### A comparison of density of states near the Fermi level and mean nearest-neighbour distance in crystals that contain gallium

Calculations with r2SCAN in the unnamed plane-wave code provided the density of states near the Fermi level and mean nearest-neighbour distance of 8 crystals that contain gallium, which are presented in the following table.

| crystal | structure | DOS within 0.2 eV of the Fermi level (states/eV per atom) | mean nearest-neighbour distance (Å) |
|---|---|---|---|
| AlGa2Co2 | P-3m1 | 0.8 | 2.403 |
| GaRh5P | P4/mmm | 0.7 | 2.463 |
| TiGa | P4/mmm | 0.6 | 2.794 |
| BaGa2 | P6/mmm | 0.6 | 2.903 |
| GaAs | rock salt | 0.5 | 2.663 |
| TiGa2Ag | P-6m2 | 0.5 | 2.768 |
| SrGa2Au3 | P6/mmm | 0.4 | 2.781 |
| AlGa4As4N | R3m | 0.0 | 2.293 |

AlGa2Co2 shows the highest density of states near the Fermi level in the set, 0.8 states/eV per atom, while the lowest density of states near the Fermi level, 0.0 states/eV per atom, is found for AlGa4As4N. For the crystals listed, mean nearest-neighbour distance and density of states near the Fermi level appear to be unrelated, at least in any clear way.